### Calculated values of elastic constant C13 and elastic constant C11, crystals that contain phosphorus

For 10 crystals that contain phosphorus, the elastic constant C13 and elastic constant C11 were calculated with PBEsol in Quantum ESPRESSO 7.5. The results are given below.

<table>
<tr><th>crystal</th><th>structure</th><th>C13 (GPa)</th><th>C11 (GPa)</th></tr>
<tr><td>SrRu2P2</td><td>I4/mmm</td><td>53.8</td><td>254.05</td></tr>
<tr><td>Zn2InPN4</td><td>I-4</td><td>145.3</td><td>247.24</td></tr>
<tr><td>Al3P2N</td><td>I-4m2</td><td>85.6</td><td>202.59</td></tr>
<tr><td>AlB2AsP2</td><td>P3m1</td><td>98.5</td><td>174.97</td></tr>
<tr><td>InB2AsP2</td><td>P3m1</td><td>84.0</td><td>145.70</td></tr>
<tr><td>GaIn2P3</td><td>P3m1</td><td>39.9</td><td>124.85</td></tr>
<tr><td>Al3In2As3P2</td><td>R3m</td><td>38.6</td><td>123.85</td></tr>
<tr><td>AlGaSbP</td><td>P3m1</td><td>31.3</td><td>122.55</td></tr>
<tr><td>Ca2ZnP2</td><td>I4/mmm</td><td>9.3</td><td>92.55</td></tr>
<tr><td>Cd2PI</td><td>R3m</td><td>10.0</td><td>67.74</td></tr>
</table>

The elastic constant C11 ranges from 67.74 GPa for Cd2PI to 254.05 GPa for SrRu2P2. The elastic constant C11 mostly increases along with the elastic constant C13, with some exceptions. AlB2AsP2 is an exception to this: its elastic constant C13 is higher than that of SrRu2P2 (98.5 GPa against 53.8 GPa), yet its elastic constant C11 is lower (174.97 GPa against 254.05 GPa).